## Density of states near the Fermi level and volume per atom of crystals that contain carbon

This table lists the density of states near the Fermi level and volume per atom of 15 crystals that contain carbon. We calculate all values with PBE in ABINIT.

| crystal | DOS within 0.2 eV of the Fermi level (states/eV per atom) | volume per atom (Å³) |
|---|---|---|
| HfC (P6_3/mmc) | 0.1 | 14.915 |
| Ti4ZnSnC2 (P-6m2) | 0.5 | 14.526 |
| Nb2AsC (P6_3/mmc) | 0.4 | 14.430 |
| WC (zinc blende) | 0.5 | 13.008 |
| TaSiC2 (P3m1) | 0.2 | 12.418 |
| TiC (P6_3/mmc) | 0.1 | 12.132 |
| Ta2NbCN2 (Amm2) | 0.2 | 11.755 |
| Hf2TiC2N (P3m1) | 0.2 | 11.602 |
| HfTa3C4 (P4/mmm) | 0.3 | 11.504 |
| SiC (Imm2) | 0.2 | 11.413 |
| Zr2VCN2 (P3m1) | 0.4 | 11.259 |
| Hf2VCN2 (P3m1) | 0.4 | 11.024 |
| Ti2CN (Pmm2) | 0.8 | 10.319 |
| Ti4WC5 (R-3m) | 0.2 | 10.235 |
| TiC (rock salt) | 0.1 | 10.172 |

The table's largest volume per atom belongs to HfC (14.915 Å³), its smallest to TiC (rock salt) (10.172 Å³). We see no clear link between the volume per atom and the density of states near the Fermi level across this table. The volume per atom hardly separates Ti2CN (10.319 Å³) from Ti4WC5 (10.235 Å³), yet their densities of states near the Fermi level differ clearly, at 0.8 states/eV per atom and 0.2 states/eV per atom.

These results describe crystals that may or may not be made in practice, and some of them exist only on paper.